Using VASP 6.6.1 with PBE, we computed the density of states near the Fermi level and work function of 8 films with (110) faces. The table gives the values.

| crystal | crystal structure | film | DOS within 0.2 eV of the Fermi level (states/eV per atom) | work function (eV) |
|---|---|---|---|---|
| LiGe(110) | I4_1/a | 7.0 Å | 0.32 | 3.59 |
| MgHfPd(110) | – | 10 Å, Mg at the surface | 0.63 | 3.86 |
| IrSn4(110) | Ccce | 5.6 Å | 0.56 | 4.26 |
| AlNiAg(110) | I4mm | 4.2 Å | 0.58 | 4.35 |
| VNi4Mo(110) | C2/m | 7.4 Å | 1.09 | 4.57 |
| CoGe(110) | CsCl type | 4.1 Å | 0.93 | 4.74 |
| AlPt(110) | P4/mmm | 9.1 Å | 0.32 | 4.79 |
| W2MoSi6(110) | Fmmm | 3.9 Å | 0.58 | 4.89 |

W2MoSi6(110) came out with the largest work function, 4.89 eV, while LiGe(110) had the smallest work function, 3.59 eV. The density of states near the Fermi level did not follow the work function in any clear way here. Although their work functions were close, 4.74 eV for CoGe(110) and 4.79 eV for AlPt(110), the density of states near the Fermi level differed clearly: 0.93 states/eV per atom against 0.32 states/eV per atom.